The values in this table come from PBE calculations in VASP 6.6.1 and cover the volume per atom and density of 8 crystals of two elements. The formula alone fixes the mean atomic mass, so this column is not a calculated result.

```json
[
  {"crystal": "NaRu (WC type)", "mean atomic mass (u)": 62.0, "volume per atom (Å³)": 16.55, "density (g/cm³)": 6.22},
  {"crystal": "ZnSe3 (Cu3Au type)", "mean atomic mass (u)": 75.6, "volume per atom (Å³)": 20.28, "density (g/cm³)": 6.19},
  {"crystal": "GeBr5 (P-62m)", "mean atomic mass (u)": 78.7, "volume per atom (Å³)": 38.28, "density (g/cm³)": 3.41},
  {"crystal": "Ba3B2 (Pm-3m)", "mean atomic mass (u)": 86.7, "volume per atom (Å³)": 37.78, "density (g/cm³)": 3.81},
  {"crystal": "SnAs2 (fluorite)", "mean atomic mass (u)": 89.5, "volume per atom (Å³)": 25.73, "density (g/cm³)": 5.78},
  {"crystal": "AlPd4 (I4/mmm)", "mean atomic mass (u)": 90.5, "volume per atom (Å³)": 18.39, "density (g/cm³)": 8.18},
  {"crystal": "HfSi (rock salt)", "mean atomic mass (u)": 103.3, "volume per atom (Å³)": 19.21, "density (g/cm³)": 8.93},
  {"crystal": "Hf2F (P6/mmm)", "mean atomic mass (u)": 125.3, "volume per atom (Å³)": 19.44, "density (g/cm³)": 10.71}
]
```

The table shows a tendency for the density to decrease as the volume per atom increases. Counter to this tendency, the density of Hf2F (10.71 g/cm³) is higher than that of NaRu (6.22 g/cm³), even though the volume per atom of Hf2F is larger (19.44 Å³ vs 16.55 Å³). Hf2F is denser than NaRu even though each of its atoms occupies more space. Its atoms are heavier on average (125.3 u against 62.0 u), and that explains the result. The largest volume per atom belongs to GeBr5 (38.28 Å³), the smallest to NaRu (16.55 Å³).